The table below lists the minimum direct gaps of 11 crystals that contain germanium, calculated with LDA in GPAW 26.7.0. The geometries come from an earlier relaxation with rev-vdW-DF2. The chemical formula fixes the mean atomic mass, so this quantity requires no calculation.

| crystal | structure | minimum direct gap (eV) | mean atomic mass (u) |
|---|---|---|---|
| Y2Ge2Te5 | P-3m1 | 0.884 | 107 |
| Ge8Se7S | Cm | 0.851 | 73 |
| GePbO2 | Pnma | 2.040 | 78 |
| Ge8Se7S | Pm | 0.631 | 73 |
| ZnGeO2 | Pnma | 1.123 | 43 |
| GaGe2SbS5 | P3m1 | 0.502 | 55 |
| GeSe2 | Fdd2 | 1.308 | 77 |
| ZrZnGe2O5 | P3m1 | 0.412 | 42 |
| GeF2 | rutile | 2.943 | 37 |
| GeSnS4 | P-3m1 | 0.905 | 53 |
| Ga2Ge2O5 | P-3m1 | 0.899 | 41 |

For the crystals listed, the mean atomic mass varies without any clear dependence on the minimum direct gap. Of the crystals listed, GeF2 has the largest minimum direct gap, at 2.943 eV, and ZrZnGe2O5 has the smallest, at 0.412 eV. The 4 crystals that contain sulfur have a mean minimum direct gap of 0.722 eV, compared with 1.373 eV for the rest.